## Effective hole mass and shear modulus of crystals of space group Pm

I calculated the effective hole mass and shear modulus of 10 crystals of space group Pm with rVV10, running the unnamed code, and set out the values in the table below. I have included the mean atomic mass for reference. It is taken from the formula, not computed.

```
crystal     hole mass (mₑ)  shear modulus (GPa)  mean atomic mass (u)
Pb4TeSeS2            0.221                16.37                137.44
InBiTeS2             0.450                13.74                103.10
GeSnTeSe             0.289                12.65                 99.48
Ge4Te3S              0.170                18.60                 88.17
ZrTiSe3S3            0.503                23.21                 59.02
Ge4SeS3              0.629                18.17                 58.21
ZrTiSe2S4            0.396                23.35                 53.16
BiSbAs2O8            0.963                26.50                 50.71
WMo3O12              1.770                45.96                 41.48
Al4Si4TeS3           0.456                21.25                 37.00
```

I find that mean atomic mass and shear modulus tend to move in opposite directions: where the mean atomic mass is higher, the shear modulus is usually lower. Consider Pb4TeSeS2 and GeSnTeSe. The mean atomic mass is 137.44 u for Pb4TeSeS2 and 99.48 u for GeSnTeSe, so Pb4TeSeS2 has the higher mean atomic mass. Its shear modulus, however, is higher: 16.37 GPa, as against 12.65 GPa. The highest shear modulus in the table belongs to WMo3O12 and the lowest to GeSnTeSe. The 5 crystals that contain tellurium have a mean shear modulus of 16.52 GPa, the others one of 27.44 GPa.